### Band gap and mean nearest-neighbour distance calculated for sheets that contain platinum

The table below gives band gap and mean nearest-neighbour distance for 15 sheets that contain platinum. All values were obtained from PBEsol calculations carried out in VASP.

```
crystal     band gap (eV)  mean nearest-neighbour distance (Å)
PtReTe2Se2           0.00                                2.533
HfPt3Se5S3           0.45                                2.448
TiPtTeSeS2           0.00                                2.417
Pt3Te3SeS2           0.48                                2.485
Pt3TeSe5             1.24                                2.517
NbPtTe2SeS           0.00                                2.552
TiPtTeSe2S           0.00                                2.439
PtS                  0.00                                2.305
PtTe                 0.00                                2.590
PtSn3Se6S2           0.91                                2.533
ZrPt3Se8             0.46                                2.522
PtSe                 0.00                                2.429
Pt4Se5S3             1.42                                2.423
NbPtTe2S2            0.00                                2.496
HfPtTeSe3            0.00                                2.571
```

Among these crystals, PtTe has the largest mean nearest-neighbour distance, 2.590 Å, and PtS the smallest, 2.305 Å. For these crystals, knowing the mean nearest-neighbour distance says little about the band gap. For TiPtTeSeS2 and Pt4Se5S3, the mean nearest-neighbour distance is nearly the same, 2.417 Å and 2.423 Å, whereas the band gap differs clearly, 0.00 eV compared with 1.42 eV.